## Crystals of space group Pmn2_1: density and volume per atom

Calculated density and volume per atom are tabulated for 16 crystals of space group Pmn2_1. Calculations were done with PBEsol in VASP. No calculation was needed for the mean atomic mass, which follows directly from the formula.

```
crystal     density (g/cm³)  mean atomic mass (u)  volume per atom (Å³)
ZrPtGe2              10.316                107.89                  17.4
PdIrSi2              10.291                 88.70                  14.3
InCuAu2Sn4            9.474                130.89                  22.9
TiWSi2                8.380                 71.97                  14.3
CoAgGe2               8.155                 78.02                  15.9
Hg2SeS                7.812                128.05                  27.2
MnFeCo2P2             7.547                 48.43                  10.7
HfWO5                 7.430                 63.19                  14.1
ZnCdO2                6.315                 52.45                  13.8
ZnNiAs2Te2            5.992                 88.19                  24.4
CdTe4S                5.877                109.14                  30.8
TiWO5                 5.644                 44.53                  13.1
TiGeO4                5.155                 30.75                   9.9
Li3BiO4               5.121                 36.72                  11.9
LaTaO4                4.418                 63.98                  24.0
ZnCu2SiS4             4.119                 43.60                  17.6
```

At 30.8 Å³, the volume per atom of CdTe4S is the largest in the table. The smallest is that of TiGeO4, at 9.9 Å³. Where the mean atomic mass is higher, the volume per atom is usually larger as well. Against this trend, the volume per atom of PdIrSi2 (14.3 Å³) is smaller than that of LaTaO4 (24.0 Å³), even though the mean atomic mass of PdIrSi2 (88.70 u) is higher than that of LaTaO4 (63.98 u). A close match in mean atomic mass is found for HfWO5 and LaTaO4, at 63.19 u and 63.98 u. In volume per atom they are clearly apart, at 14.1 Å³ and 24.0 Å³.